**Calculated distance to the site's neighbours, change in volume per atom and density of states near the Fermi level for point defects in crystals that contain tin**

I calculated the distance to the site's neighbours, change in volume per atom and density of states near the Fermi level of 14 point defects in crystals that contain tin with PBE, using the unnamed plane-wave code, and the values are collected in the table below.

```
crystal	crystal structure	defect	mean distance to neighbours (Å)	change in volume (%)	DOS within 0.4 eV of the Fermi level (states/eV per atom)
Si3Ge4Sn2C	Imm2	25% Bi	2.7187	8.26	0.193
Sr4Sn2BiSbP4	I4mm	Ba-doped, cell of 24 atoms	3.2541	1.45	0.319
Si3GeSnC3	P3m1	Sb-doped, cell of 32 atoms	2.6559	1.34	0.189
Li3Ag3Sn2	Pmm2	Bi-doped, cell of 32 atoms	3.0288	1.23	0.268
AlAg6Sn	Pmm2	Cd-doped, cell of 32 atoms	2.9944	0.85	0.286
SnC	P3m1	N-doped, cell of 24 atoms	1.5299	0.32	0.151
Si5Sn2Pb	Cm	Bi-doped, cell of 32 atoms	2.7672	0.18	0.167
Ag3Sn	Pmmn	Zn-doped, cell of 32 atoms	2.9966	-0.18	0.287
Si5Sn3	R3m	5% P	2.5557	-0.30	0.123
Ni2AgSn	R-3m	12.5% Cu, +1.6% biaxial strain in the (111) plane	2.5665	-0.55	0.595
Si3Ge2Sn2C3	R3m	As-doped, cell of 40 atoms	2.1166	-0.76	0.159
GaSn	I-4m2	Zn-doped, cell of 32 atoms	2.7936	-0.99	0.547
Si3Sn	C2/m	Al-doped, cell of 32 atoms	2.5173	-1.45	0.149
Mn2HgSn	Pmmm	Zn-doped, cell of 32 atoms	2.8672	-1.52	0.680
```

The spread in density of states near the Fermi level is set by Zn-doped Mn2HgSn, at 0.680 states/eV per atom, and Si5Sn3 with 5% P, at 0.123 states/eV per atom. There is a loose tendency for crystals with a larger distance to the site's neighbours to have a higher density of states near the Fermi level too. Bi-doped Li3Ag3Sn2 and Ni2AgSn with 12.5% Cu don't fit the trend. Although Bi-doped Li3Ag3Sn2 has the larger distance to the site's neighbours (3.0288 Å versus 2.5665 Å), its density of states near the Fermi level is lower: 0.268 states/eV per atom against 0.595 states/eV per atom. The 6 crystals that contain silicon have a mean density of states near the Fermi level of 0.163 states/eV per atom. For the others it is 0.392 states/eV per atom.